Listed below are Debye temperature and shear modulus of 13 crystals that contain aluminium. Every value was calculated with PET-OMat-S using UPET 0.3.1.

```
crystal,structure,elastic Debye temperature (K),shear modulus (GPa)
AlCuRu,half-Heusler,166.56,10
AlGaIn3Sb5,R3m,199.27,19
Al6CoAg4Pt,P4/mmm,221.25,20
Al4GaHgSe8,F-43m,239.66,22
AlFeAsN,P3m1,285.66,21
AlIn4P5,R3m,318.08,33
Al3GaSbAs3,Imm2,333.23,36
AlGa4AsP4,Imm2,411.14,47
Al2RhMo,P4/mmm,420.76,69
Li2AlGaGe2,Ima2,437.45,48
AlGaCo2,Heusler,470.71,78
Y2ScAlN4,R-3m,623.94,98
V3AlC2,P6_3/mmc,785.16,145
```

In most cases, the shear modulus is higher where the Debye temperature is higher. AlFeAsN runs against this: its Debye temperature is higher than that of Al4GaHgSe8 (285.66 K against 239.66 K), yet its shear modulus, 21 GPa, is lower than the 22 GPa of Al4GaHgSe8. Of the crystals in the table, V3AlC2 has the highest shear modulus, 145 GPa, and AlCuRu the lowest shear modulus, 10 GPa.